Calculated effective electron mass, band gap and density: crystals of four elements

The table lists effective electron mass, band gap and density for 9 crystals of four elements. All values were calculated with r2SCAN in the unnamed plane-wave code.

| crystal | structure | electron mass (mₑ) | band gap (eV) | density (g/cm³) |
|---|---|---|---|---|
| AlAgSiSe4 | I-4 | 0.233 | 2.319 | 4.59 |
| NaCuH2S2 | C2 | 0.631 | 2.718 | 2.18 |
| YAl3Ga2N6 | Cm | 0.264 | 2.918 | 4.58 |
| Y2Sc5GaN8 | P4/mmm | 0.267 | 0.565 | 5.03 |
| SrCaHf2O6 | Pmm2 | 0.644 | 4.330 | 6.92 |
| AlIn5As2P4 | Cm | 0.078 | 1.087 | 4.72 |
| SiGe3N4O2 | P1 | 0.372 | 3.906 | 4.18 |
| Mg3Cd3SeS5 | P3m1 | 0.218 | 1.739 | 3.65 |
| Sr2ZnAsP | Cmc2_1 | 0.184 | 0.907 | 4.38 |

The effective electron mass and the band gap tend to rise together in this table. One exception is Y2Sc5GaN8. Its effective electron mass of 0.267 mₑ exceeds the 0.218 mₑ of Mg3Cd3SeS5. Its band gap, 0.565 eV, is nevertheless smaller than the 1.739 eV of Mg3Cd3SeS5. Compare YAl3Ga2N6 and Y2Sc5GaN8. Their effective electron mass is almost equal: 0.264 mₑ and 0.267 mₑ. Their band gap is not: 2.918 eV and 0.565 eV. At 4.330 eV, SrCaHf2O6 has the largest band gap in the table. At the other end stands Y2Sc5GaN8, with 0.565 eV. Some crystals in this set exist only on paper. Calculations of this kind cannot tell which ones can be made.